## Results for crystals of space group P4/mmm: maximum atomic spin moments

The values below are maximum atomic spin moments of 7 crystals of space group P4/mmm, computed with vdW-DF-C09 as implemented in SIESTA. A prior relaxation with PBE provided the crystal structures for these calculations. Unlike the other columns, the mean atomic mass comes directly from the formula, not from the calculations.

```
crystal    max. spin moment of an atom (μB)  mean atomic mass (u)
Mn2ZnPd                                3.78                 70.42
MnZnPb2O4                              3.45                 74.84
MnCuPb2O4                              3.37                 74.61
Fe5Co4Pd                               2.92                 62.14
MnCdPb2O4                              2.57                 80.72
FeNiIr2                                2.53                124.74
MnHgPb2O4                              2.50                 91.74
```

The largest maximum atomic spin moment in the table belongs to Mn2ZnPd (3.78 μB), the smallest to MnHgPb2O4 (2.50 μB). Crystals with a larger maximum atomic spin moment mostly have a lower mean atomic mass, though not without exception. Compare MnZnPb2O4 and Fe5Co4Pd: the maximum atomic spin moment is 3.45 μB for MnZnPb2O4 and 2.92 μB for Fe5Co4Pd, yet the mean atomic mass of MnZnPb2O4, 74.84 u, is higher than that of Fe5Co4Pd, 62.14 u. Down one group, with everything else unchanged, the maximum atomic spin moment falls throughout: MnZnPb2O4 3.45 μB, MnCdPb2O4 2.57 μB, MnHgPb2O4 2.50 μB.